I ran r2SCAN calculations in VASP 6.6.1 for 11 point defects in crystals that contain oxygen, and the table below gives the gap between filled and empty levels and maximum atomic spin moment that came out of them. The geometries come from an earlier relaxation with PBEsol, not from these calculations.

| crystal | crystal structure | defect | gap between filled and empty levels (eV) | max. spin moment of an atom (μB) |
|---|---|---|---|---|
| ZrO2 | Ccce | Zr vacancy, +2% biaxial strain in the (110) plane, cell of 23 atoms | 0.801 | 0.598 |
| Sc2AlInO6 | R3 | Ce-doped, cell of 40 atoms | 0.303 | 0.907 |
| WO3 | ReO3 type | W vacancy, cell of 31 atoms | 0.000 | 0.771 |
| KBe2BO3F2 | R32 | Si-doped, cell of 36 atoms | 2.531 | 0.268 |
| LuH3O3 | P6_3 | Sr-doped, cell of 28 atoms | 0.000 | 0.082 |
| Mg2GeSnO6 | R3 | Ge vacancy, cell of 39 atoms | 0.000 | 0.546 |
| TiSiO4 | F-43m | Ti interstitial, cell of 25 atoms | 0.255 | 1.698 |
| Ti3GeO8 | C222 | 4.17% N | 1.174 | 0.533 |
| AlGaIn2O6 | P-6m2 | Cd-doped, cell of 40 atoms | 0.000 | 0.193 |
| ZnAl4CdO8 | F-43m | Cd-on-Al antisite, cell of 28 atoms | 0.000 | 0.153 |
| TaAlO4 | Cmmm | W-doped, cell of 24 atoms | 0.657 | 0.695 |

I looked for a link between the maximum atomic spin moment and the gap between filled and empty levels, but within this table there is none that stands out.